Calculated with PBEsol in VASP, the density and net spin moment per atom of 9 crystals that contain barium are set out below.

| crystal | structure | density (g/cm³) | net moment per atom (μB) |
|---|---|---|---|
| BaSrRhO4 | I4mm | 6.522 | 0.060 |
| Ba2Sr2RhIrO8 | Amm2 | 7.211 | 0.091 |
| BaCoCO2 | P4/mmm | 6.457 | 0.152 |
| Ba2LaIrO6 | R-3 | 7.554 | 0.200 |
| BaNiWSnO6 | F-43m | 7.870 | 0.200 |
| Ba3Ta2CoO9 | P-3m1 | 8.108 | 0.200 |
| Ba2CoAgAs2 | Pmm2 | 6.460 | 0.200 |
| Ba2ReGeO6 | P-3m1 | 7.030 | 0.267 |
| Ba2NdNbO6 | C2/m | 6.594 | 0.300 |

Of the crystals listed, Ba3Ta2CoO9 has the highest density (8.108 g/cm³) and BaCoCO2 the lowest density (6.457 g/cm³). Within this set of crystals, the net spin moment per atom cannot be read off from the density. Although their densities are almost equal, at 6.522 g/cm³ and 6.460 g/cm³, BaSrRhO4 and Ba2CoAgAs2 differ clearly in net spin moment per atom: 0.060 μB against 0.200 μB.